This table gathers calculated values of refractive index at 193 nm, reflectance at 589 nm and median optical transition energy for 15 crystals of four elements. The calculations used mBJ and were run in VASP 6.6.1. Structural relaxation was done separately, with r2SCAN.

| crystal | structure | refractive index at 193 nm | reflectance at 589 nm (%) | median optical transition energy (eV) |
|---|---|---|---|---|
| AlGa4In3P8 | Pm | 1.7 | 26.5 | 5.1 |
| MgAg2GeSe4 | I-4 | 2.5 | 25.0 | 5.7 |
| Ga2TeSeS | Cc | 2.1 | 20.4 | 5.8 |
| ZrTiPb2O6 | P4/mmm | 2.5 | 18.9 | 6.5 |
| CaAu2SiS4 | I222 | 2.3 | 18.1 | 6.6 |
| Al2TeSeS | Cc | 2.3 | 17.7 | 6.3 |
| AlGa4In3N8 | Pm | 2.4 | 17.5 | 8.1 |
| CaAg2SiS4 | I222 | 2.2 | 17.4 | 6.9 |
| Ba2ZrTiO6 | P4/mmm | 2.4 | 15.3 | 8.1 |
| YScC3N6 | Cm | 1.8 | 14.6 | 7.3 |
| LuScC3N6 | Cm | 2.1 | 14.5 | 7.7 |
| Y2TaNbO8 | P2 | 2.6 | 12.4 | 9.4 |
| TaNbIn2O8 | P2 | 2.4 | 11.9 | 8.9 |
| Mg4ZnHgO6 | P-3m1 | 1.9 | 10.9 | 10.2 |
| Mg4ZnCdO6 | P-3m1 | 1.9 | 7.1 | 12.5 |

The median optical transition energy is highest for Mg4ZnCdO6 (12.5 eV) and lowest for AlGa4In3P8 (5.1 eV). As a general tendency, the reflectance at 589 nm is lower in crystals whose median optical transition energy is higher. An exception appears for AlGa4In3N8 and YScC3N6, where AlGa4In3N8 has the higher median optical transition energy (8.1 eV against 7.3 eV) but a higher reflectance at 589 nm (17.5 % against 14.6 %). The mean median optical transition energy comes to 9.3 eV across the 6 crystals that contain oxygen, and to 6.6 eV across the others.